The table lists the electron affinity, ionisation energy and band gap of 12 films that contain carbon. All values were calculated with PBE in GPAW 26.7.0.

```
crystal          crystal structure                    film  electron affinity (eV)  ionisation energy (eV)  band gap (eV)
Rb2PtC2(11-20)               P-3m1                   8.2 Å                     1.9                     2.3          0.421
SiSn2C(11-20)                 P3m1                   3.9 Å                     4.1                     4.5          0.403
MgSnTeC(11-20)                   –  8 Å, Te at the surface                     4.3                     4.5          0.208
Al2TeC(11-20)                  R3m                  11.0 Å                     4.0                     4.6          0.621
GePb3C2(11-20)                P3m1                   4.0 Å                     4.1                     4.6          0.506
In2CS(11-20)                   R3m                   9.6 Å                     4.5                     4.7          0.260
BaCO3(11-20)                   R3m                   8.1 Å                     1.2                     5.0          3.777
Si6GeC(010)                     Cm                   3.7 Å                     4.4                     5.0          0.691
Li2CO3(001)                   C2/c                   5.8 Å                     0.5                     5.7          5.281
Si5SnC6(10-10)                P31m                  14.3 Å                     4.1                     5.9          1.746
PbCO3(001)                    Pnma                   8.6 Å                     2.7                     5.9          3.243
BaMgC2O6(11-20)               R-3m                  10.2 Å                     2.6                     6.4          3.854
```

Crystals with a higher ionisation energy tend to have a larger band gap. In2CS(11-20) and Rb2PtC2(11-20) go against this trend. The ionisation energy of In2CS(11-20) is higher (4.7 eV against 2.3 eV). Yet its band gap is smaller: 0.260 eV against 0.421 eV. On average, the ionisation energy is 5.8 eV for the 4 crystals that contain oxygen. For the rest, it is 4.5 eV. For ionisation energy, BaMgC2O6(11-20) stands at the top with 6.4 eV. Rb2PtC2(11-20) stands at the bottom with 2.3 eV.